Crystals of four elements compared by density, minimum optical phonon frequency and maximum zone-centre phonon frequency without LO shift

We calculated the density, minimum optical phonon frequency and maximum zone-centre phonon frequency without LO shift of 7 crystals of four elements. The method was PBEsol, and the runs were done in Quantum ESPRESSO 7.5.

```
crystal,structure,density (g/cm³),min. optical phonon at Γ (cm⁻¹),"max. phonon at Γ, no LO shift (cm⁻¹)"
ZnCdHg2Te4,P-42m,6.88,19,168.88
ZrHf2TiO8,P-42m,8.11,99,733.88
Y2ScInN4,P2/m,6.24,102,574.35
CsLiNiF6,F-43m,3.52,-198,634.16
KLiH2Se2,P-4m2,2.63,-254,2226.38
TiAlIrRu,P4mm,11.08,144,408.21
HfWCN,P4/mmm,14.76,100,605.76
```

Now compare the density with the minimum optical phonon frequency. Crystals whose density is higher mostly have a higher minimum optical phonon frequency too. This is a tendency, not a strict rule. ZrHf2TiO8 and Y2ScInN4 break the pattern. The density of ZrHf2TiO8 is higher: 8.11 g/cm³ against 6.24 g/cm³. But its minimum optical phonon frequency is lower: 99 cm⁻¹ against 102 cm⁻¹. In the table, HfWCN has the highest density. That value is 14.76 g/cm³. At the other end sits KLiH2Se2, with 2.63 g/cm³. Here is how to read a minus sign in this table. It marks an imaginary phonon frequency. An imaginary frequency means the structure is not stable in this form. These numbers do not show which crystals can actually be made. A few of them exist only on paper.